Calculated formation energy and mean nearest-neighbour distance of crystals of space group P-4m2

This table gathers calculated values of the formation energy and mean nearest-neighbour distance for 10 crystals of space group P-4m2. All of them come from r2SCAN calculations run in GPAW.

| crystal | formation energy (eV/atom) | mean nearest-neighbour distance (Å) |
|---|---|---|
| Y3AgAs2Te2 | -1.118 | 2.809 |
| ZnCdSe2 | -0.789 | 2.511 |
| CsMgAgSe2 | -0.563 | 2.915 |
| Ca3LaGe8 | -0.517 | 2.676 |
| Mg2Cu2SnSb | -0.273 | 2.674 |
| GaInSb2 | -0.230 | 2.711 |
| Mg3CdCu8 | -0.107 | 2.600 |
| AlBSb2 | 0.207 | 2.424 |
| SiGeC6 | 0.626 | 1.707 |
| TaSiGe2 | 0.633 | 2.455 |

Looking at the mean nearest-neighbour distance column, CsMgAgSe2 stands at the top with 2.915 Å, whereas SiGeC6, at 1.707 Å, has the smallest mean nearest-neighbour distance of the table. In general, a larger mean nearest-neighbour distance goes along with a lower formation energy in these crystals, with some exceptions. A counterexample appears with GaInSb2 and ZnCdSe2: with 2.711 Å against 2.511 Å, GaInSb2 has the larger mean nearest-neighbour distance, and still its formation energy is higher, at -0.230 eV/atom compared with -0.789 eV/atom.